Crystals of space group R-3: maximum zone-centre phonon frequency without LO shift and band gap

The maximum zone-centre phonon frequency without LO shift and band gap shown for the following 16 crystals of space group R-3 were obtained by calculation, with HSE06 as the method and the unnamed code as the code.

| crystal | max. phonon at Γ, no LO shift (cm⁻¹) | band gap (eV) |
|---|---|---|
| MnSnO3 | 630.7 | 2.262 |
| CoSnO3 | 643.5 | 2.668 |
| ZnSnO3 | 645.9 | 3.425 |
| MgZrF6 | 655.5 | 9.217 |
| MgHfF6 | 662.6 | 9.707 |
| La2InFeO6 | 677.5 | 3.371 |
| InAsF6 | 681.0 | 5.248 |
| MgTiF6 | 683.1 | 6.936 |
| La2AlInO6 | 709.3 | 5.935 |
| Ca2ScBiO6 | 714.0 | 4.070 |
| Sr2ScBiO6 | 732.5 | 3.953 |
| La2CdSiO6 | 739.8 | 5.508 |
| Y2CdSiO6 | 742.7 | 5.223 |
| Lu2CdSiO6 | 744.2 | 4.823 |
| In2CdSiO6 | 745.7 | 2.866 |
| InPF6 | 820.7 | 6.003 |

The maximum zone-centre phonon frequency without LO shift is highest for InPF6 and lowest for MnSnO3, with values of 820.7 cm⁻¹ and 630.7 cm⁻¹. Across these entries, the maximum zone-centre phonon frequency without LO shift and the band gap vary without an evident pattern between them.